Layer spacing, band gap, electron affinity and energy above the bulk across sheets that contain hafnium

For 8 sheets that contain hafnium, we calculated the layer spacing, band gap, electron affinity and energy above the bulk with rVV10 in the unnamed code, and the results are gathered in the table below.

| crystal | form | layer spacing (Å) | band gap (eV) | electron affinity (eV) | energy above the bulk (J/m²) |
|---|---|---|---|---|---|
| HfSn3S8 | 2 layers | 5.867 | 0.746 | 6.060 | 0.4 |
| HfIn2Se3 | 2 layers | 10.683 | 0.300 | 3.789 | 0.5 |
| Zr2Hf3SeS9 | 2 layers | 5.909 | 0.976 | 5.352 | 0.4 |
| Hf2TiSe4S2 | 2 layers | 6.069 | 0.182 | 5.488 | 0.4 |
| HfSe2 | 4 layers | 6.329 | 0.419 | 5.230 | 0.4 |
| HfTiGe2Te8 | 2 layers | 8.114 | 0.351 | 4.449 | 0.5 |
| ZrHf2Se4S2 | 2 layers | 6.124 | 0.671 | 5.177 | 0.4 |
| HfW2O8 | 2 layers | 5.903 | 3.698 | 5.337 | 0.6 |

For the band gap, the two extremes are HfW2O8, at 3.698 eV, and Hf2TiSe4S2, at 0.182 eV. Crystals with a larger layer spacing mostly have a smaller band gap, although this is a tendency rather than a strict rule. Compare HfSe2 with Hf2TiSe4S2. Although the layer spacing of HfSe2 (6.329 Å) is larger than that of Hf2TiSe4S2 (6.069 Å), the band gap of HfSe2 (0.419 eV) is larger than that of Hf2TiSe4S2 (0.182 eV). If we separate out the 5 crystals that contain selenium, their band gap averages 0.510 eV. For the rest, the average is 1.598 eV.